A table of crystals of space group P4/mmm that contain antimony with their densities of states near the Fermi level

Let us work through a set of 6 crystals of space group P4/mmm that contain antimony. Their densities of states near the Fermi level were calculated with GPAW at the r2SCAN level and are listed below. All crystal structures were first relaxed with PBEsol, and the calculations were then done on those structures. Unlike the other columns, the mean atomic mass was not calculated with the method above but worked out from the formula.

```
crystal    DOS within 0.2 eV of the Fermi level (states/eV per atom)  mean atomic mass (u)
In2SbP                                                          0.55                  95.6
Ga2SbP                                                          0.50                  73.0
GaSb                                                            0.43                  95.7
Sc6SnB2Sb                                                       0.33                  53.2
NaSb                                                            0.28                  72.4
Sc6InB2Sb                                                       0.23                  52.8
```

As a rule, mean atomic mass and density of states near the Fermi level move together in this table. A higher mean atomic mass tends to come with a higher density of states near the Fermi level, though not in every case. A departure from this is found for GaSb and In2SbP. Although the mean atomic mass of GaSb is higher (95.7 u versus 95.6 u), its density of states near the Fermi level is lower (0.43 states/eV per atom versus 0.55 states/eV per atom). The highest density of states near the Fermi level in the table belongs to In2SbP (0.55 states/eV per atom). The lowest belongs to Sc6InB2Sb (0.23 states/eV per atom). Ga2SbP and NaSb are close in mean atomic mass (73.0 u and 72.4 u) and still differ clearly in density of states near the Fermi level (0.50 states/eV per atom and 0.28 states/eV per atom).